Films that contain sulfur: mean nearest-neighbour distance, band gap and ionisation energy

This page collects the calculated mean nearest-neighbour distance, band gap and ionisation energy of 15 films that contain sulfur, obtained with PBEsol in GPAW.

```
crystal             crystal structure                     film  mean nearest-neighbour distance (Å)  band gap (eV)  ionisation energy (eV)
SiS2(110)                       I-42d                    9.5 Å                                 2.09            2.4                    6.71
TiSnS4(110)                         –    8 Å, S at the surface                                 2.38            0.6                    6.09
C5S2O8(0001)                        –    8 Å, S at the surface                                 1.41            2.4                    6.09
InAgS2(110)                     I-42d                    4.1 Å                                 2.41            2.0                    6.08
Mg3Se2S(11-20)                   P3m1                    6.2 Å                                 2.45            2.7                    5.97
ZnBeTeS(010)                       Cm                    3.9 Å                                 2.17            3.0                    5.90
AlCuS2(110)                     I-42d                    5.6 Å                                 2.22            1.0                    5.71
GaCuS2(110)                     I-42d                   11.3 Å                                 2.25            1.3                    5.41
Ge2SnSe2S(11-20)                 P3m1                    4.0 Å                                 2.53            1.1                    4.88
CaS(001)                    rock salt                   14.1 Å                                 2.80            2.3                    4.86
K3Na2Bi5S10(11-20)                  –  10 Å, Na at the surface                                 2.77            1.1                    4.79
LuCuS2(11-20)                    P3m1                    7.6 Å                                 2.32            1.7                    4.74
BaNa2S2(11-20)                  P-3m1                    6.8 Å                                 2.81            2.0                    4.23
CsLiS(11-20)                 P6_3/mmc                    6.4 Å                                 2.62            1.9                    3.71
BaPbS2(11-20)                    R-3m                    6.5 Å                                 2.95            0.6                    3.60
```

The highest ionisation energy belongs to SiS2(110) at 6.71 eV, the lowest ionisation energy to BaPbS2(11-20) at 3.60 eV. A higher ionisation energy tends to go with a smaller mean nearest-neighbour distance. Not all crystals follow this. TiSnS4(110) has a higher ionisation energy than ZnBeTeS(010) (6.09 eV against 5.90 eV) but a larger mean nearest-neighbour distance (2.38 Å against 2.17 Å). Compare C5S2O8(0001) and InAgS2(110): nearly equal ionisation energy (6.09 eV, 6.08 eV), clearly different mean nearest-neighbour distance (1.41 Å, 2.41 Å).